## Table of band gap and effective hole mass for single layers

For 7 single layers I calculated the band gap and effective hole mass with PBEsol, running the calculations in VASP 6.6.1. The results are in the table that follows. The crystal structures used here had already been relaxed with PBE.

| crystal | band gap (eV) | hole mass (mₑ) |
|---|---|---|
| Zr3Se5S | 0.535 | 0.19 |
| ZrHf3S8 | 1.166 | 0.25 |
| ScGeSbTe4 | 0.725 | 0.28 |
| InSbTe2Se | 0.531 | 0.30 |
| GaTe | 1.323 | 0.33 |
| ZrSn3S8 | 0.664 | 0.37 |
| Sn3Se5S | 0.823 | 0.40 |

Of all the crystals here, Sn3Se5S has the largest effective hole mass (0.40 mₑ), while Zr3Se5S has the smallest (0.19 mₑ). If I sort the crystals by band gap, the effective hole masses show no clear pattern along the list. Compare Zr3Se5S with InSbTe2Se. With 0.535 eV and 0.531 eV, the two are almost alike in band gap, yet the effective hole mass is 0.19 mₑ for Zr3Se5S and 0.30 mₑ for InSbTe2Se.